On the distance to the site's neighbours and change in volume per atom of point defects in crystals that contain molybdenum

Calculations with rVV10 in the unnamed plane-wave code gave the distance to the site's neighbours and change in volume per atom listed here for 11 point defects in crystals that contain molybdenum.

```
crystal     crystal structure                      defect  mean distance to neighbours (Å)  change in volume (%)
MoS2                 P6_3/mmc  Sn-doped, cell of 24 atoms                           3.0295                  3.67
WMoS4                   P-3m1  Nb-doped, cell of 36 atoms                           2.4756                  0.44
Mo2Te3Se                 P3m1                    12.5% Cl                           2.5934                  0.01
MoO3                   P2_1/m                     8.33% F                           2.0833                 -0.18
WMo3Te4S4                P3m1   P-doped, cell of 48 atoms                           2.4821                 -0.26
ZrMoTe4                P2_1/m                    12.5% Ta                           2.8449                 -0.53
WMo3Te7Se                P3m1  As-doped, cell of 48 atoms                           2.5678                 -0.63
WMo2Te4Se2              P-6m2  As-doped, cell of 36 atoms                           2.5836                 -0.98
VReMo2Te8                Pmm2                    12.5% Br                           2.6940                 -1.01
W3MoTe8                 P-6m2                    4.17% As                           2.5654                 -1.18
MoTe2                  P2_1/m                    12.5% As                           2.6903                 -2.79
```

Across the table, the distance to the site's neighbours gave no clear indication of the change in volume per atom.